Calculated minimum direct gap and density of crystals of four elements

These are calculated values, not measured ones: minimum direct gap and density for 12 crystals of four elements, computed with AM05 using VASP 6.6.1.

```
crystal     structure  minimum direct gap (eV)  density (g/cm³)
SrHf2PbO6      P4/mmm                      3.6             9.00
ZrHfPb2O6         R3m                      3.1             9.01
Sr2ZnWO6        Fm-3m                      3.0             6.88
BaHfSO2        P4/mmm                      2.4             7.12
Y2AlGa3N6          Cm                      1.8             5.30
BaSn2PbO6        Amm2                      1.6             8.07
Cs2CuAgO2        C2/m                      1.3             4.59
Sr2ZrPbO6      P4/mmm                      1.2             6.46
Al4CdAs4Te        R3m                      0.8             4.32
InCuGeSe4         I-4                      0.7             5.28
Ga3CuP2Te2      P-4m2                      0.3             5.24
Zn6TeSeS4        P3m1                      0.3             4.73
```

There is a tendency for the density to be higher where the minimum direct gap is larger. Cs2CuAgO2 has a larger minimum direct gap than InCuGeSe4 (1.3 eV vs. 0.7 eV), yet the density of Cs2CuAgO2 is lower: 4.59 g/cm³ vs. 5.28 g/cm³. For the 3 crystals that contain hafnium, the mean minimum direct gap comes to 3.0 eV, compared with 1.2 eV for all other entries.